Below are the Young's modulus, bulk modulus, mean nearest-neighbour distance and effective hole mass for 6 crystals of 5 elements. I obtained every value from PBEsol calculations run in the unnamed code.

```
crystal,structure,Young's modulus (GPa),bulk modulus (GPa),mean nearest-neighbour distance (Å),hole mass (mₑ)
Al3In3SbAs3P2,P31m,81,64,2.490,0.16
Al3InSb2AsP,Cm,81,61,2.493,0.17
Al3Ga2InAsP5,Cm,108,80,2.382,0.29
Li2YSbTe3Se,Pm,50,35,2.801,0.29
BeCu2SiSeS3,Cm,107,92,2.178,0.48
MgZnGaAgS4,I-4,63,70,2.336,0.55
```

- On the whole, a smaller mean nearest-neighbour distance is mostly found in the crystals whose bulk modulus is higher.
- I note an exception in Al3Ga2InAsP5 compared with MgZnGaAgS4: its bulk modulus is higher (80 GPa versus 70 GPa), while its mean nearest-neighbour distance is larger (2.382 Å versus 2.336 Å).
- Of the crystals in the table, Li2YSbTe3Se has the largest mean nearest-neighbour distance (2.801 Å) and BeCu2SiSeS3 the smallest mean nearest-neighbour distance (2.178 Å).